**Maximum gap near the Fermi level and maximum atomic spin moment across a set of point defects in crystals that contain oxygen**

The table lists the maximum gap near the Fermi level and maximum atomic spin moment of 8 point defects in crystals that contain oxygen, all calculated with TASK in VASP 6.6.1. The crystal structures had been relaxed with r2SCAN before these calculations.

| crystal | crystal structure | defect | max. gap near the Fermi level (eV) | max. spin moment of an atom (μB) |
|---|---|---|---|---|
| ZrSiO4 | I4_1/amd | W-doped, cell of 48 atoms | 2.98 | 1.7 |
| MgSiO3 | C2/c | 12.5% Sb | 3.17 | 0.3 |
| TiO2 | Pnma | 6.25% Sb | 3.31 | 0.2 |
| NiMoO4 | P2/c | Al-doped, cell of 24 atoms | 0.91 | 1.6 |
| NbAlO4 | C2/m | Hf-doped, cell of 36 atoms | 3.70 | 0.6 |
| Ba2LaRuO6 | P-1 | Se-doped, cell of 40 atoms | 1.22 | 2.2 |
| In2O3 | R-3c | V-doped, cell of 40 atoms | 2.62 | 2.0 |
| La2O3 | P-3m1 | Br-doped, cell of 45 atoms | 4.43 | 0.1 |

Where the maximum gap near the Fermi level is larger, the maximum atomic spin moment is usually smaller. With a maximum gap near the Fermi level of 2.62 eV, V-doped In2O3 exceeds Al-doped NiMoO4 (0.91 eV) in this respect, yet the maximum atomic spin moment of V-doped In2O3, 2.0 μB, is larger than that of Al-doped NiMoO4, 1.6 μB. At 2.2 μB, the maximum atomic spin moment of Se-doped Ba2LaRuO6 is the largest in the set. That of Br-doped La2O3, 0.1 μB, is the smallest.